We calculate the electron affinity, surface energy, mean nearest-neighbour distance and minimum direct gap of 17 films that contain selenium with PBEsol, running GPAW, and collect the results in this table.

| crystal | crystal structure | film | electron affinity (eV) | surface energy (J/m²) | mean nearest-neighbour distance (Å) | minimum direct gap (eV) |
|---|---|---|---|---|---|---|
| GaInTl2Se4(110) | P2/m | 13.6 Å | 3.606 | 0.1 | 2.599 | 1.2 |
| HgSe(11-20) | wurtzite | 8.7 Å | 4.663 | 0.2 | 2.601 | 0.8 |
| PbSe(001) | rock salt | 12.4 Å | 3.631 | 0.2 | 2.859 | 0.8 |
| Cd3Te2Se(010) | Imm2 | 20.2 Å | 4.407 | 0.3 | 2.680 | 0.9 |
| ScInSe3(11-20) | P6_3/mmc | 8.6 Å | 4.192 | 0.3 | 2.574 | 1.1 |
| Sn2PbSe3(11-20) | P-3m1 | 8.5 Å | 3.824 | 0.3 | 2.775 | 0.7 |
| ZnCdSe2(010) | Pmc2_1 | 14.4 Å | 4.331 | 0.3 | 2.482 | 1.3 |
| Cd3Se2S(010) | Imm2 | 12.7 Å | 4.537 | 0.3 | 2.536 | 1.2 |
| ZnCdSeS(11-20) | R3m | 4.1 Å | 3.665 | 0.3 | 2.332 | 2.2 |
| Zn2SeS(11-20) | P3m1 | 3.9 Å | 3.201 | 0.4 | 2.274 | 3.0 |
| Zn2TeSe(11-20) | R3m | 6.2 Å | 3.802 | 0.4 | 2.444 | 1.8 |
| Zn3TeSeS(100) | Imm2 | 6.1 Å | 3.787 | 0.4 | 2.379 | 1.5 |
| Cd5SeS4(100) | Imm2 | 6.2 Å | 4.149 | 0.4 | 2.480 | 1.7 |
| Zn2CdSeS2(100) | I-4m2 | 5.9 Å | 3.875 | 0.5 | 2.346 | 1.8 |
| GeSe2(110) | I-42d | 8.1 Å | 4.583 | 0.5 | 2.298 | 1.5 |
| LuAgSe2(001) | P2_12_12_1 | 13.4 Å | 4.778 | 0.5 | 2.621 | 1.0 |
| OsSe2(001) | Pa-3 | 8.9 Å | 4.561 | 1.4 | 2.391 | 0.3 |

The data show a tendency for the minimum direct gap to fall as the mean nearest-neighbour distance rises, so crystals with a larger mean nearest-neighbour distance mostly show a smaller minimum direct gap. The tendency does not hold for GaInTl2Se4(110) and OsSe2(001). Although GaInTl2Se4(110) has a larger mean nearest-neighbour distance (2.599 Å, against 2.391 Å for OsSe2(001)), its minimum direct gap of 1.2 eV is larger than the 0.3 eV of OsSe2(001). Zn3TeSeS(100) and OsSe2(001) match closely in mean nearest-neighbour distance (2.379 Å against 2.391 Å) and still differ clearly in minimum direct gap (1.5 eV against 0.3 eV).